# Table of electron affinity and band gap for sheets that contain oxygen

The electron affinity and band gap shown here were obtained from LDA calculations in CP2K for 8 sheets that contain oxygen. Before these calculations, all structures had been relaxed with rev-vdW-DF2.

| crystal | form | electron affinity (eV) | band gap (eV) |
|---|---|---|---|
| NiH2O2 | 2 layers | 1.3 | 0.98 |
| AgPb4ClO4 | single layer | 3.0 | 2.56 |
| PbSeO3 | 2 layers | 3.1 | 3.03 |
| Tl4O3 | single layer | 3.9 | 1.01 |
| TiGeO3 | 2 layers | 4.1 | 1.40 |
| V2PbO6 | single layer | 5.6 | 2.19 |
| V2NiO6 | single layer | 5.9 | 0.64 |
| MoO3 | 2 layers | 7.1 | 1.57 |

The electron affinity and the band gap did not appear to be related in any clear way.